**Computed electron affinity and ionisation energy of some films that contain nitrogen**

Calculations with PBEsol in CP2K 2026.2 give the electron affinity and ionisation energy of the 13 films that contain nitrogen collected in the table. The geometries were not relaxed with the method used here but beforehand with r2SCAN.

\begin{tabular}{lrrrr}
\hline
crystal & crystal structure & film & electron affinity (eV) & ionisation energy (eV) \\
\hline
YCN(010) & C2/m & 3.7 Å & 4.21 & 4.3 \\
Ca2AuN(110) & Cmcm & 6.8 Å & 2.37 & 2.5 \\
CuSi2N3(110) & Cmc2\_1 & 14.2 Å & 2.58 & 4.6 \\
ScTaN2(11-20) & P6\_3/mmc & 6.1 Å & 3.45 & 3.5 \\
Li5NCl2(11-20) & R-3m & 3.6 Å & 1.99 & 3.3 \\
Au4IN(100) & I-4m2 & 7.2 Å & 3.83 & 4.5 \\
HfMoN2O2(001) & C2/m & 13.0 Å & 5.79 & 7.0 \\
ScGaN2(11-20) & P3m1 & 5.0 Å & 2.91 & 4.4 \\
Al2PN(11-20) & R3m & 6.9 Å & 4.09 & 5.4 \\
Ga2AsN(100) & Pmn2\_1 & 3.6 Å & 3.38 & 5.4 \\
Sr3CrN3(0001) & P6\_3/m & 10.4 Å & 2.07 & 2.4 \\
In3P2N(11-20) & P3m1 & 3.9 Å & 3.97 & 5.6 \\
YSc2N3(001) & Cmcm & 11.7 Å & 3.28 & 3.4 \\
\hline
\end{tabular}

There is a tendency for electron affinity and ionisation energy to go together: a larger electron affinity generally comes with a higher ionisation energy. Compare YCN(010) with Ga2AsN(100). The electron affinity of YCN(010) is 4.21 eV, that of Ga2AsN(100) 3.38 eV, and yet the ionisation energy of YCN(010) (4.3 eV) is lower than that of Ga2AsN(100) (5.4 eV).

Likewise, ScTaN2(11-20) and CuSi2N3(110) do not follow the pattern. The electron affinity of ScTaN2(11-20) is larger than that of CuSi2N3(110) (3.45 eV and 2.58 eV respectively), whereas its ionisation energy is lower (3.5 eV against 4.6 eV). No crystal in the table exceeds HfMoN2O2(001) in electron affinity, which reaches 5.79 eV there, and none falls below Li5NCl2(11-20), at 1.99 eV.